Indium vacancies: outward shift of the neighbours, maximum shift of a host atom and defect formation energy

For 10 indium vacancies, the outward shift of the neighbours, maximum shift of a host atom and defect formation energy given here were computed with MACE-MPA-0+D3(BJ), using MACE 0.3.16.

| crystal | crystal structure | defect | mean outward shift of neighbours (Å) | max. shift of a host atom (Å) | defect formation energy (eV) |
|---|---|---|---|---|---|
| InGaZnO4 | R3m | In vacancy, cell of 27 atoms | 0.26 | 0.450 | 8.249 |
| YInO3 | R32 | In vacancy, cell of 29 atoms | 0.27 | 0.349 | 8.111 |
| Sc3InN4 | Pmmm | In vacancy, cell of 31 atoms | 0.06 | 0.122 | 3.641 |
| AlIn6P7 | I-4m2 | In vacancy (site 2 of 3), cell of 27 atoms | -0.42 | 0.432 | 3.585 |
| AlGaIn2P4 | I-4 | In vacancy (site 1 of 2), cell of 31 atoms | -0.24 | 0.245 | 2.859 |
| In3AsP2 | P3m1 | In vacancy (next to 3 As and 1 P), cell of 23 atoms | -0.34 | 0.386 | 2.320 |
| In4Se3S | P3m1 | In vacancy (site 2 of 4), cell of 31 atoms | -0.77 | 1.292 | 2.107 |
| In2SbAs | P3m1 | In vacancy (next to 3 As and 1 Sb), +1% biaxial strain in the (0001) plane, cell of 35 atoms | -0.27 | 0.571 | 1.830 |
| GaIn3Te4 | P3m1 | In vacancy (site 1 of 3), cell of 31 atoms | -0.60 | 1.236 | 1.813 |
| Ga2In3Sb2As3 | R3m | In vacancy (next to 1 As and 3 Sb), cell of 29 atoms | -0.52 | 0.557 | 0.686 |

No crystal here exceeds the In vacancy in In4Se3S in maximum shift of a host atom, and none falls below the In vacancy in Sc3InN4, whose value of 0.122 Å compares with 1.292 Å for the In vacancy in In4Se3S. As a rule, though with exceptions, a crystal whose maximum shift of a host atom is larger has a smaller outward shift of the neighbours. Among the crystals that break the pattern are the In vacancy in InGaZnO4 and the In vacancy in AlGaIn2P4, where a larger maximum shift of a host atom for the In vacancy in InGaZnO4 (0.450 Å against 0.245 Å) goes with a larger outward shift of the neighbours (0.26 Å against -0.24 Å).